# Calculated density, formation energy and Young's modulus for crystals of four elements

Using UPET 0.3.1, the density, formation energy and Young's modulus of the 8 crystals of four elements collected in this table were computed with PET-MAD-S 1.6. The column of mean atomic masses is derived from the formulas rather than computed.

| crystal | structure | density (g/cm³) | formation energy (eV/atom) | Young's modulus (GPa) | mean atomic mass (u) |
|---|---|---|---|---|---|
| Zr4NbC3N2 | Imm2 | 7.01 | -1.3714 | 387.24 | 52.18 |
| Zr2HfCN2 | Cmcm | 9.02 | -1.7117 | 362.72 | 66.83 |
| CuAg3Sb4S8 | Pm | 5.07 | -0.2831 | 33.84 | 70.67 |
| Al3GaSb3As | Pm | 4.43 | -0.3025 | 77.23 | 73.86 |
| Hf2Ti2Si3Ge | Pm | 7.81 | -0.7696 | 215.47 | 76.20 |
| Y2MgGeSb | Pmc2_1 | 5.38 | -0.8777 | 57.99 | 79.30 |
| CuAg2AsSe4 | Ama2 | 5.86 | -0.0688 | 25.37 | 83.76 |
| GaIn6Te6Se | R3m | 6.55 | -0.3947 | 44.58 | 114.52 |

Across the table, the Young's modulus ranges from 25.37 GPa for CuAg2AsSe4 to 387.24 GPa for Zr4NbC3N2. In most cases, a higher formation energy goes together with a lower Young's modulus. An exception is Zr4NbC3N2: its formation energy (-1.3714 eV/atom) is higher than that of Zr2HfCN2 (-1.7117 eV/atom), yet its Young's modulus, 387.24 GPa, is higher than that of Zr2HfCN2 (362.72 GPa).